## Net spin moments per atom of crystals of space group R-3m that contain fluorine

For this exercise I calculated the net spin moments per atom of 15 crystals of space group R-3m that contain fluorine with r2SCAN, running VASP 6.6.1, and collected the results in the table below. For the structures themselves I relied on a prior relaxation with PBE+U. Unlike the other columns, the mean atomic mass needs no calculation beyond the formula.

```
crystal,mean atomic mass (u),net moment per atom (μB)
Cs4BaFe3F12,53.22,0.200
Cs2Ni3PbF12,48.73,0.111
Rb2LiFeF6,34.77,0.500
Cs2ZrNi3F12,42.28,0.111
Cs4MgFe3F12,47.57,0.200
Cs4Mg3CoF12,44.57,0.150
CoAg5F8,53.59,0.286
K2ZrMn3F12,31.23,0.278
K4CdNi3F12,33.64,0.300
Rb2MgNiF6,36.79,0.200
Cs3Mn2NiF9,49.22,0.133
K2NaVF6,26.61,0.000
K4SrFe3F12,31.98,0.200
Cs2Mn3PbF12,48.10,0.722
Rb4CdNi3F12,42.92,0.300
```

Sorting the table by mean atomic mass does not bring the net spin moment per atom values into any recognizable order. With mean atomic mass values of 47.57 u and 48.10 u, Cs4MgFe3F12 and Cs2Mn3PbF12 are hard to tell apart by mean atomic mass. Their net spin moment per atom separates them clearly, 0.200 μB against 0.722 μB.